Worked example: mean nearest-neighbour distance, surface energy, minimum direct gap and ionisation energy of films with (0001) faces

In this exercise we look at 10 films with (0001) faces. For each one, the mean nearest-neighbour distance, surface energy, minimum direct gap and ionisation energy were calculated with PBEsol, using Quantum ESPRESSO.

```
crystal         crystal structure    film  mean nearest-neighbour distance (Å)  surface energy (J/m²)  minimum direct gap (eV)  ionisation energy (eV)
Sc2O3(0001)                 P-3m1  16.7 Å                                 2.10                  0.609                     4.02                    6.95
Al2O3(0001)                  R-3c   4.3 Å                                 1.74                  1.891                     3.43                    5.59
Y2O3(0001)                   R-3c   5.0 Å                                 2.10                  1.419                     2.51                    3.41
SiO2(0001)                 P3_121   5.4 Å                                 1.58                  2.370                     3.64                    8.27
MgSnO3(0001)                  R-3  14.1 Å                                 2.01                  0.974                     3.00                    6.15
TlMo3Te3(0001)             P6_3/m   9.1 Å                                 2.76                  0.913                     0.18                    4.54
Ba3GaN3(0001)              P6_3/m   5.7 Å                                 2.22                  0.366                     0.89                    2.74
LaCl3(0001)                P6_3/m  10.8 Å                                 2.82                  0.402                     3.99                    6.88
ScInO3(0001)                  R-3  19.2 Å                                 2.06                  1.227                     2.98                    6.28
Sr3AlN3(0001)              P6_3/m   8.0 Å                                 2.16                  0.584                     0.63                    3.44
```

As a rule, a larger mean nearest-neighbour distance tends to come with a lower surface energy in this table, though not in every case. An exception appears with Y2O3(0001) and MgSnO3(0001). Although Y2O3(0001) has the larger mean nearest-neighbour distance (2.10 Å against 2.01 Å), its surface energy of 1.419 J/m² is higher than the 0.974 J/m² of MgSnO3(0001).